GPAW calculations at the HSE06@PBE level were carried out for 6 antimony-doped crystals that contain sulfur, and the resulting maximum atomic spin moment and gap between filled and empty levels are tabulated below. The geometries used here had been relaxed with PBE.

```
crystal    crystal structure                      defect  max. spin moment of an atom (μB)  gap between filled and empty levels (eV)
Cd2SeS                  P3m1  Sb-doped, cell of 36 atoms                             0.188                                       0.6
Cs2Na2TeS               P4mm  Sb-doped, cell of 24 atoms                             0.247                                       0.8
La2PbS4                I-42d  Sb-doped, cell of 28 atoms                             0.247                                       1.0
HgS                   P3_221  Sb-doped, cell of 24 atoms                             0.256                                       0.9
Zn6TeS5                 P3m1  Sb-doped, cell of 36 atoms                             0.261                                       1.0
S                     P3_121  Sb-doped, cell of 27 atoms                             0.290                                       1.6
```

Among the crystals listed, Sb-doped S has the largest maximum atomic spin moment, at 0.290 μB, and Sb-doped Cd2SeS the smallest, at 0.188 μB. Crystals with a larger maximum atomic spin moment tend to have a larger gap between filled and empty levels as well. Against this trend, the gap between filled and empty levels of Sb-doped HgS (0.9 eV) is smaller than that of Sb-doped La2PbS4 (1.0 eV), even though the maximum atomic spin moment of Sb-doped HgS (0.256 μB) is larger than that of Sb-doped La2PbS4 (0.247 μB).